**Table of density of states near the Fermi level, lattice parameter b and volume per atom for crystals of space group Pm that contain boron**

The table below lists density of states near the Fermi level, lattice parameter b and volume per atom for 7 crystals of space group Pm that contain boron, calculated with LDA in SIESTA. The mean atomic mass needs no calculation, since it follows from the formula of each crystal.

| crystal | mean atomic mass (u) | DOS within 0.2 eV of the Fermi level (states/eV per atom) | b (Å) | volume per atom (Å³) |
|---|---|---|---|---|
| MnCoNi2B4 | 34.3 | 0.439 | 2.953 | 7.59 |
| FeCoNi2B4 | 34.4 | 0.418 | 2.969 | 7.54 |
| CoNi2PdB4 | 40.7 | 0.516 | 2.984 | 8.21 |
| CoNi2PtB4 | 51.8 | 0.502 | 3.018 | 8.34 |
| FeNiBP | 39.1 | 0.593 | 3.183 | 9.26 |
| AuB3P3 | 46.0 | 0.149 | 4.020 | 16.04 |
| AgB3P3 | 33.3 | 0.160 | 4.084 | 16.11 |

The lattice parameter b is largest for AgB3P3, with 4.084 Å, and smallest for MnCoNi2B4, with 2.953 Å. Crystals with a larger volume per atom tend to have a larger lattice parameter b as well, though not in every case. The tendency does not hold for MnCoNi2B4 and FeCoNi2B4. Although MnCoNi2B4 has the larger volume per atom, 7.59 Å³ compared with 7.54 Å³, its lattice parameter b of 2.953 Å is smaller than the 2.969 Å of FeCoNi2B4. The 3 crystals that contain phosphorus have a mean lattice parameter b of 3.762 Å, the others one of 2.981 Å.

These results say nothing about whether every one of these crystals can actually be made, and some are known only from calculations.